Effective electron mass and mean nearest-neighbour distance of sheets that contain sulfur

Listed below are effective electron mass and mean nearest-neighbour distance of 9 sheets that contain sulfur. Every value was calculated with PBE using SIESTA.

```
crystal    electron mass (mₑ)  mean nearest-neighbour distance (Å)
BiSBr                     0.2                                2.872
GeSnSe2S2                 0.3                                2.571
SnSeS                     0.4                                2.678
HfSeS                     0.4                                2.601
Hf4SeS7                   0.4                                2.563
ZrSeS                     0.4                                2.621
PtSnS4                    0.6                                2.448
GaSBr                     0.7                                2.485
NbReMo2S8                 0.9                                2.421
```

BiSBr shows the largest mean nearest-neighbour distance here (2.872 Å), NbReMo2S8 the smallest (2.421 Å). In most cases, the effective electron mass is smaller where the mean nearest-neighbour distance is larger. Compare SnSeS with GeSnSe2S2: SnSeS has the larger mean nearest-neighbour distance, 2.678 Å against 2.571 Å, and still its effective electron mass (0.4 mₑ) is larger than that of GeSnSe2S2 (0.3 mₑ).